### Table of crystals that contain aluminium with longitudinal speed of sound, Debye temperature, Poisson's ratio and Drude plasma energy

Below are 13 crystals that contain aluminium with their longitudinal speed of sound, Debye temperature, Poisson's ratio and Drude plasma energy. All values are calculated: r2SCAN, run in the unnamed plane-wave code.

```
crystal      structure  longitudinal speed of sound (km/s)  elastic Debye temperature (K)  Poisson's ratio  Drude plasma energy (eV)
Al3NiCu           P3m1                               7.293                          600.4            0.215                     5.633
Mo2AlC           P-6m2                               7.274                          577.7            0.266                     4.379
Al2NiRu        Heusler                               6.849                          538.7            0.283                     4.860
TiAlCu            I4mm                               6.504                          493.9            0.277                     3.947
AlCuRu2           Pmm2                               5.957                          405.6            0.349                     4.899
Al3CuIr           P3m1                               5.937                          454.8            0.254                     5.192
Li2ZnAl          F-43m                               5.925                          500.1            0.168                     7.250
Al3CoNiPt         P4mm                               5.890                          440.8            0.314                     5.111
Al2CuRh           P3m1                               5.697                          402.0            0.325                     6.427
LuAl2      cubic Laves                               5.332                          408.2            0.182                     4.309
AlCuIr2           P3m1                               5.232                          400.2            0.283                     4.892
Al2RhIr           P3m1                               5.184                          362.1            0.324                     6.064
TiTaAlRu          P4mm                               5.106                          345.8            0.324                     4.182
```

Sorting by Debye temperature gives no clear order in the Drude plasma energy.